Using PET-MAD-S 1.6 in UPET 0.3.1, the density and volume per atom were calculated for 17 crystals that contain phosphorus, and these values make up the table below. The mean atomic mass is included for comparison, and it is obtained from the chemical formula rather than from the calculations.

```
crystal       structure  density (g/cm³)  volume per atom (Å³)  mean atomic mass (u)
TaNb4P5           P-6m2              7.4                  15.9                 70.74
CrP           NiAs type              5.7                  12.1                 41.48
CdRuP2              R3m              5.5                  20.6                 68.86
Ag5PS4I2           Amm2              5.5                  24.1                 79.36
In4Sb2AsP          P222              5.5                  30.8                101.09
Na2Tl2PBr          P4mm              5.3                  29.7                 94.27
GaIn4Sb2P3          R3m              5.1                  28.1                 86.54
Ag10P2S8ICl3         Cm              5.1                  22.1                 67.93
AlIn3SbAs2P        Amm2              5.0                  27.9                 84.25
V4P               Pm-3m              5.0                  15.7                 46.95
TaNbP2O10            Pm              4.8                  12.2                 35.41
Al2Ga2As3P          R3m              4.2                  22.2                 56.14
AlBSbP             Pmm2              4.2                  19.1                 47.63
AlGaPN              R3m              3.8                  15.5                 35.42
SrCaPI           P4/mmm              3.8                  31.2                 71.39
GaAlP2           Pmn2_1              3.2                  20.4                 39.66
CaBPF10           P-62m              2.9                  11.9                 20.91
```

There is a tendency in the table for a higher mean atomic mass to go together with a larger volume per atom, even if not every crystal fits it. When TaNb4P5 and Al2Ga2As3P are compared, the tendency is reversed: TaNb4P5 has the higher mean atomic mass, 70.74 u against 56.14 u, yet its volume per atom is smaller, 15.9 Å³ against 22.2 Å³. This is not the only exception, as the values for GaIn4Sb2P3 and SrCaPI show too: at 86.54 u, the mean atomic mass of GaIn4Sb2P3 is higher than the 71.39 u of SrCaPI, but the volume per atom of GaIn4Sb2P3, 28.1 Å³, is smaller than the 31.2 Å³ of SrCaPI. Of all the crystals in the table, SrCaPI has the largest volume per atom at 31.2 Å³, while CaBPF10 has the smallest volume per atom at 11.9 Å³.